# Crystals that contain calcium compared by minimum direct gaps

Using GPAW 26.7.0 at the HSE06@PBE level, we computed the minimum direct gaps of 8 crystals that contain calcium. The table collects these results. Keep in mind that the geometries come from an r2SCAN relaxation carried out beforehand. The column with the mean atomic mass comes straight from the formula, not from the calculations.

```
crystal,mean atomic mass (u),minimum direct gap (eV)
Ca2Pb (antifluorite),95.79,1.31
Ca2AuN (Heusler),72.78,1.06
CaSn2PbO6 (I-42m),58.07,3.73
SrCaSn2O6 (P4/mmm),46.11,4.22
Ca2ZrSnO6 (Fm-3m),38.61,5.43
CaHfAl2O6 (I-42m),36.85,4.99
Ca3ZnO4 (P-6m2),31.20,3.81
Ca2OF2 (Cmmm),26.83,5.15
```

No crystal in the table exceeds Ca2ZrSnO6 in minimum direct gap (5.43 eV), and none falls below Ca2AuN (1.06 eV). Compare the mean atomic mass with the minimum direct gap: where the first is higher, the second is usually smaller. Ca2ZrSnO6 and Ca3ZnO4 go against this. The mean atomic mass is higher for Ca2ZrSnO6 (38.61 u) than for Ca3ZnO4 (31.20 u), whereas the minimum direct gap of Ca2ZrSnO6, 5.43 eV, is larger than that of Ca3ZnO4, 3.81 eV.